The following table holds results for 9 crystals that contain strontium, namely their bulk modulus, Young's modulus and mean nearest-neighbour distance. These were computed with PET-OMAD-S in UPET.

| crystal | structure | bulk modulus (GPa) | Young's modulus (GPa) | mean nearest-neighbour distance (Å) |
|---|---|---|---|---|
| SrCaW2O8 | I-4 | 75.16 | 82.81 | 1.9119 |
| Sr2ScTaO6 | P4/mmm | 157.24 | 222.63 | 2.1256 |
| Sr2ZrHfN4 | C2/m | 158.43 | 282.75 | 2.3356 |
| SrMg4Si3 | P4/mmm | 52.42 | 92.81 | 2.7210 |
| SrAuGe3 | I4mm | 69.57 | 63.09 | 2.7218 |
| BaSrPt2As2 | P-6m2 | 73.05 | 68.39 | 2.7649 |
| Sr3Ca3Zn2Au2 | Amm2 | 31.12 | 35.74 | 3.0804 |
| SrCa2La | P4/mmm | 18.10 | 33.08 | 3.7586 |
| BaSr | CsCl type | 9.94 | 13.79 | 4.1575 |

Looking at the Young's modulus column, Sr2ZrHfN4 comes out on top with 282.75 GPa and BaSr at the bottom with 13.79 GPa. Across most of the table, the crystals with a higher bulk modulus are also the ones with a higher Young's modulus. This does not hold for BaSrPt2As2 and SrMg4Si3. Although BaSrPt2As2 has the higher bulk modulus of the two (73.05 GPa against 52.42 GPa), its Young's modulus is lower, at 68.39 GPa against 92.81 GPa.